## Computed density of states near the Fermi level and formation energy for a set of crystals that contain selenium

The following table gathers calculated values of the density of states near the Fermi level and formation energy for 17 crystals that contain selenium. All of them come from PBE+D3(BJ) calculations carried out in VASP.

\begin{tabular}{lrr}
\hline
crystal & DOS within 0.2 eV of the Fermi level (states/eV per atom) & formation energy (eV/atom) \\
\hline
Mo4Se3 (R-3m) & 0.647 & 0.068 \\
GaCuTeSe (P-3m1) & 0.620 & -0.036 \\
GaAuTeSe (P-3m1) & 0.619 & -0.109 \\
GaCuSeS (P-3m1) & 0.439 & -0.197 \\
GaInTeSe2 (R3m) & 0.264 & -0.343 \\
NbBiTe2Se2 (P-6m2) & 0.677 & -0.347 \\
Pt3Te3Se2S (P3m1) & 0.331 & -0.357 \\
Pt3Te2Se4 (P-3m1) & 0.356 & -0.359 \\
PtSnSe4 (P-3m1) & 0.168 & -0.364 \\
Ga2Se3 (R-3m) & 0.189 & -0.451 \\
ZrSn2Se6 (C2/m) & 0.136 & -0.647 \\
NbVSe4 (P2/m) & 0.550 & -0.750 \\
HfReSe2S2 (P3m1) & 0.532 & -0.758 \\
TaNbSe2S2 (P3m1) & 0.830 & -0.994 \\
TiWSeS3 (P3m1) & 0.278 & -1.003 \\
Zr2TeSe2S (P3m1) & 0.437 & -1.154 \\
NaTi3Se6 (P-3m1) & 0.440 & -1.157 \\
\hline
\end{tabular}

Of the crystals in the table, TaNbSe2S2 has the highest density of states near the Fermi level, at 0.830 states/eV per atom, and ZrSn2Se6 the lowest, at 0.136 states/eV per atom. Knowing the formation energy of a crystal here tells us little about its density of states near the Fermi level, since the two do not appear to be related in any clear way. It is instructive to look at GaInTeSe2 and NbBiTe2Se2. Their formation energy hardly differs (-0.343 eV/atom, -0.347 eV/atom), but the density of states near the Fermi level of GaInTeSe2 is 0.264 states/eV per atom and that of NbBiTe2Se2 is 0.677 states/eV per atom.